### Table of Young's modulus and lattice parameter a for crystals of space group P2 that contain silicon

Here are 12 crystals of space group P2 that contain silicon. For each I give the Young's modulus and lattice parameter a as I calculated them at the SevenNet-0 level with SevenNet 0.13.0.

| crystal | Young's modulus (GPa) | a (Å) |
|---|---|---|
| Zr2HfSi3O12 | 63 | 5.96 |
| WMoSi4 | 114 | 6.58 |
| ZrHfTiMoSi8 | 129 | 6.14 |
| ZrHfTiSiO8 | 129 | 5.41 |
| Hf2TiMoSi8 | 131 | 6.12 |
| HfTiMo2Si8 | 144 | 4.74 |
| HfTiNb2Si8 | 152 | 4.84 |
| SiCO4 | 161 | 5.01 |
| SiSn2PbO8 | 165 | 4.68 |
| HfSiSn2O8 | 219 | 4.66 |
| SiGeSn2O8 | 252 | 4.56 |
| SiGe2SnO8 | 265 | 4.42 |

There is a loose tendency for crystals with a larger lattice parameter a to have a lower Young's modulus. An exception I noticed is ZrHfTiMoSi8: its lattice parameter a of 6.14 Å is above the 5.96 Å of Zr2HfSi3O12, but its Young's modulus, 129 GPa, is higher than the 63 GPa I get for Zr2HfSi3O12. SiCO4 is another exception: its lattice parameter a is larger than that of HfTiMo2Si8 (5.01 Å against 4.74 Å), yet its Young's modulus is higher (161 GPa against 144 GPa). Split by whether they contain tin, the crystals give mean lattice parameters a of 4.58 Å (those 4) and 5.60 Å (the rest).